# Calculated densities of states near the Fermi level for crystals of space group P-3m1

For 9 crystals of space group P-3m1 we calculated the densities of states near the Fermi level with SCAN in GPAW 26.7.0, and the results are gathered in the table below. Before these calculations, all structures were relaxed with PBE. The mean atomic mass is not a result of the calculations but follows directly from the chemical formula.

```
crystal,DOS within 0.2 eV of the Fermi level (states/eV per atom),mean atomic mass (u)
Cu2Pt,0.3,107.39
HfTa2N3,0.4,97.07
HfW2N3,0.4,98.03
MnMoP2,0.4,53.21
HfMo2N3,0.5,68.74
GePb,0.5,139.91
HfGe,0.6,125.56
Hf2Nb,0.9,149.96
Ti2Nb,1.2,62.88
```

In this table the density of states near the Fermi level and the mean atomic mass show no clear relation to each other.